**Table of defect formation energy, outward shift of the neighbours and maximum shift of a host atom: point defects in crystals that contain silicon**

For 8 point defects in crystals that contain silicon, defect formation energy, outward shift of the neighbours and maximum shift of a host atom were calculated with PBE in VASP, and the table gives the results.

| crystal | crystal structure | defect | defect formation energy (eV) | mean outward shift of neighbours (Å) | max. shift of a host atom (Å) |
|---|---|---|---|---|---|
| Si3Ge | R3 | Si vacancy (site 3 of 5), cell of 23 atoms | 3.44 | -0.3 | 0.38 |
| SiC | Imm2 | C-on-Si antisite (site 1 of 3), cell of 30 atoms | -0.24 | -0.2 | 0.43 |
| Si3Ge3N8 | R3 | Si-on-Ge antisite, cell of 28 atoms | -2.46 | -0.1 | 0.10 |
| ZrSi | Cmcm | Zr vacancy, cell of 27 atoms | 3.83 | -0.1 | 0.10 |
| HfTiSi4 | Amm2 | Si-on-Hf antisite, cell of 30 atoms | 3.97 | 0.0 | 0.16 |
| Zr2SiGeO8 | I-4 | Ge-on-Zr antisite (site 2 of 2), cell of 24 atoms | 8.30 | 0.0 | 0.10 |
| MoSi2 | Fmmm | Mo-on-Si antisite, +0.75% biaxial strain in the (110) plane, cell of 27 atoms | 5.06 | 0.0 | 0.03 |
| SiC2 | P3m1 | Si-on-C antisite (site 3 of 4), −1.2% biaxial strain in the (0001) plane, cell of 24 atoms | 6.50 | 0.3 | 0.34 |

As a rule, though not in every case, the crystals with a higher defect formation energy also have a larger outward shift of the neighbours. The Si vacancy in Si3Ge and the Si-on-Ge antisite in Si3Ge3N8 go against this tendency. The defect formation energy of the Si vacancy in Si3Ge is 3.44 eV and that of the Si-on-Ge antisite in Si3Ge3N8 is -2.46 eV, but the outward shift of the neighbours of the Si vacancy in Si3Ge, -0.3 Å, is smaller than that of the Si-on-Ge antisite in Si3Ge3N8, -0.1 Å. Defect formation energy ranges from -2.46 eV for the Si-on-Ge antisite in Si3Ge3N8 to 8.30 eV for the Ge-on-Zr antisite in Zr2SiGeO8. Energies are given for neutral defects, with the pure elements as the source and sink of atoms.